The table lists volume per atom and formation energy for 13 crystals of three elements, calculated with PBE in VASP.

```
crystal	structure	volume per atom (Å³)	formation energy (eV/atom)
Si3GeSn4	Cm	28.3	0.132
Al2GaSb3	Cmcm	29.0	0.103
HfV3Mn12	Pmm2	12.3	0.098
Er3Ni20C6	Fm-3m	10.4	-0.010
CdHg2Te3	Imm2	36.7	-0.258
Ir3Sn2S2	R-3m	18.5	-0.263
CaMn4Al8	I4/mmm	15.3	-0.271
Y12Co6Pb	Im-3	24.1	-0.272
AgInTe2	I-42d	35.0	-0.291
LiCuPd2	Heusler	13.6	-0.293
Ti2MnCo	P4/mmm	13.1	-0.408
SnPb3S4	P4/mmm	26.6	-0.502
Ti3V2Ge3	P6_3/mcm	15.2	-0.611
```

No clear trend links the formation energy to the volume per atom in these crystals. A similar formation energy need not mean a similar volume per atom. CdHg2Te3 has −0.258 eV/atom and 36.7 Å³, Ir3Sn2S2 has −0.263 eV/atom and 18.5 Å³.